Longitudinal speed of sound and transverse speed of sound for crystals of space group P-4m2

This page gathers longitudinal speed of sound and transverse speed of sound for 11 crystals of space group P-4m2. None of these numbers are measured. They come from MACE-MPA-0 calculations run in MACE.

| crystal | longitudinal speed of sound (km/s) | transverse speed of sound (km/s) |
|---|---|---|
| TiCo3Ir3Mo | 5.7 | 3.2 |
| TiIr2Mo5 | 5.1 | 2.3 |
| Al2GaIn3Sb6 | 3.8 | 2.0 |
| GeSnPb2 | 2.4 | 1.1 |
| EuLu3Cd2Hg2 | 2.9 | 1.6 |
| ZnCoTe2 | 3.4 | 1.9 |
| SiSnC2 | 7.0 | 4.0 |
| Al3CuP2Se2 | 5.8 | 3.0 |
| AlIn5P6 | 5.2 | 2.7 |
| Ga2AsP | 5.4 | 3.0 |
| NbIr2Mo5 | 5.1 | 2.5 |

Among these crystals, SiSnC2 has the highest transverse speed of sound (4.0 km/s) and GeSnPb2 the lowest (1.1 km/s). On the whole, a higher transverse speed of sound goes with a higher longitudinal speed of sound in this table. Expect some exceptions. The tendency does not hold for TiCo3Ir3Mo and Al3CuP2Se2. The transverse speed of sound of TiCo3Ir3Mo is 3.2 km/s and that of Al3CuP2Se2 is 3.0 km/s, but the longitudinal speed of sound of TiCo3Ir3Mo (5.7 km/s) is lower than that of Al3CuP2Se2 (5.8 km/s).